## Comparing elastic constant C33, Young's modulus and elastic constant C13 among crystals of space group P4/mmm

Using UPET 0.3.1 with PET-OMat-S, the elastic constant C33, Young's modulus and elastic constant C13 were calculated for 12 crystals of space group P4/mmm, and the results are gathered in the table.

```
crystal,C33 (GPa),Young's modulus (GPa),C13 (GPa)
TaVIr2,424,312.95,184.41
Sr2VAlO6,241,255.01,105.92
MnFePd2,179,126.98,121.45
La2VCuO6,207,79.30,133.27
Lu3InN4,311,287.67,90.40
TaFePb2O6,237,201.67,97.70
Mn2FeSiC,424,232.30,108.03
Ca2SnPI3,70,42.61,13.99
BaPd2Sb2,74,65.09,37.88
Ba2InPO6,159,167.74,60.49
TaNbN2,571,177.49,134.91
Ba2MgHgO4,70,54.32,26.98
```

At one end of the range sits TaVIr2, with a Young's modulus of 312.95 GPa. At the other end is Ca2SnPI3, with 42.61 GPa. Broadly, crystals with a higher Young's modulus also tend to have a higher elastic constant C33. Still, there are departures from the trend, such as Sr2VAlO6 and TaNbN2. Here Sr2VAlO6 has the higher Young's modulus, at 255.01 GPa against 177.49 GPa, while its elastic constant C33 is lower, at 241 GPa against 571 GPa. The 3 crystals that contain barium have a mean Young's modulus of 95.72 GPa, compared with 190.66 GPa for the rest.